Bulk modulus, electronic permittivity and elastic constant C44 of crystals that contain arsenic

We list 8 crystals that contain arsenic in the table below. Each row shows the bulk modulus, electronic permittivity and elastic constant C44 of one crystal. These values were computed with PBEsol in VASP.

| crystal | bulk modulus (GPa) | electronic relative permittivity | C44 (GPa) |
|---|---|---|---|
| BAs (wurtzite) | 141.19 | 9.716 | 107.06 |
| ZrRhAs (half-Heusler) | 163.66 | 16.799 | 74.01 |
| Al5As4P (I-4) | 75.11 | 9.290 | 52.85 |
| Al2InAsP2 (I-4m2) | 75.12 | 9.574 | 50.68 |
| Al3InAs4 (P-43m) | 67.96 | 10.663 | 46.28 |
| KNa2AsO4 (I-42m) | 43.94 | 2.618 | 25.17 |
| Na2SnAs2S6 (P-3) | 33.69 | 7.229 | 11.47 |
| KHgAs3O6 (R3) | 28.91 | 4.372 | 7.68 |

Crystals with a higher bulk modulus mostly have a higher electronic permittivity as well. Al2InAsP2 and Al3InAs4 form an exception. Al2InAsP2 has the higher bulk modulus of the two, with 75.12 GPa against 67.96 GPa. Its electronic permittivity, however, is lower, with 9.574 against 10.663. The electronic permittivity ranges from 2.618 for KNa2AsO4 to 16.799 for ZrRhAs.